### How crystals that contain palladium compare in density of states near the Fermi level, Fermi velocity and net spin moment per atom

GPAW calculations at the PBEsol level supplied the density of states near the Fermi level, Fermi velocity and net spin moment per atom of the 14 crystals that contain palladium collected here. These calculations start from structures that had already been relaxed with PBE.

```
crystal   structure  DOS within 0.2 eV of the Fermi level (states/eV per atom)  mean Fermi velocity (×10⁵ m/s)  net moment per atom (μB)
Ni3Pd         Fm-3m                                                        1.7                             2.2                       0.5
NiPd      CsCl type                                                        1.5                             2.8                       0.5
CoNiPd2        Cmmm                                                        1.5                             2.4                       0.8
CoNiPd2          Cm                                                        1.2                             2.5                       0.8
CoNiPdPt       P4mm                                                        1.2                             3.2                       0.8
CoPd           R-3m                                                        1.2                             3.4                       1.1
CoNi2Pd      P4/mmm                                                        1.1                             3.0                       0.8
Fe2PdRh      P4/mmm                                                        1.1                             3.1                       1.7
FeCoPd2       I-4m2                                                        1.1                             2.6                       1.4
MnFePdPt       Pmmm                                                        1.1                             3.1                       1.9
FePdPt         P3m1                                                        0.8                             4.5                       1.2
MnPd           R-3m                                                        0.7                             4.8                       2.1
MnPd      NiAs type                                                        0.7                             4.7                       2.1
Mn2CoPd      P4/mmm                                                        0.5                             3.3                       2.3
```

Where the density of states near the Fermi level is higher, the net spin moment per atom is usually smaller. One pair that goes against it is CoPd and CoNi2Pd. Although CoPd has the higher density of states near the Fermi level, 1.2 states/eV per atom compared with 1.1 states/eV per atom, its net spin moment per atom of 1.1 μB is larger than the 0.8 μB of CoNi2Pd. Splitting the table helps: the 4 entries that contain manganese average 2.1 μB in net spin moment per atom, the remaining ones 1.0 μB.